For 8 crystals that contain tin, the table reports the densities of states near the Fermi level, computed at the LDA+SOC level in GPAW 26.7.0. The geometries used here were obtained from an earlier relaxation with PBEsol. Unlike the other columns, the mean atomic mass is obtained from the formula alone.

| crystal | structure | DOS within 0.2 eV of the Fermi level (states/eV per atom) | mean atomic mass (u) |
|---|---|---|---|
| Ag3Au3Sn2 | Pm | 0.30 | 144.0 |
| Cu3Ag3Sn2 | Pm | 0.29 | 94.0 |
| CdSn3S4 | Pm-3m | 0.17 | 74.6 |
| ZnSn3S4 | Pm-3m | 0.22 | 68.7 |
| RuSn2 | I4/mcm | 0.68 | 112.8 |
| Si2GeSn | R3m | 0.07 | 61.9 |
| GeSn2C | Pmm2 | 0.33 | 80.5 |
| MgSn3S4 | Pm-3m | 0.09 | 63.6 |

Values of the density of states near the Fermi level lie between 0.07 states/eV per atom, for Si2GeSn, and 0.68 states/eV per atom, for RuSn2. As a tendency, the density of states near the Fermi level is higher for crystals whose mean atomic mass is higher.

The tendency does not hold for Ag3Au3Sn2 and RuSn2. Although the mean atomic mass of Ag3Au3Sn2 is higher (144.0 u compared with 112.8 u), its density of states near the Fermi level, 0.30 states/eV per atom, is lower than that of RuSn2, 0.68 states/eV per atom. The mean density of states near the Fermi level is 0.16 states/eV per atom for the 3 crystals that contain sulfur and 0.33 states/eV per atom for the rest of the table.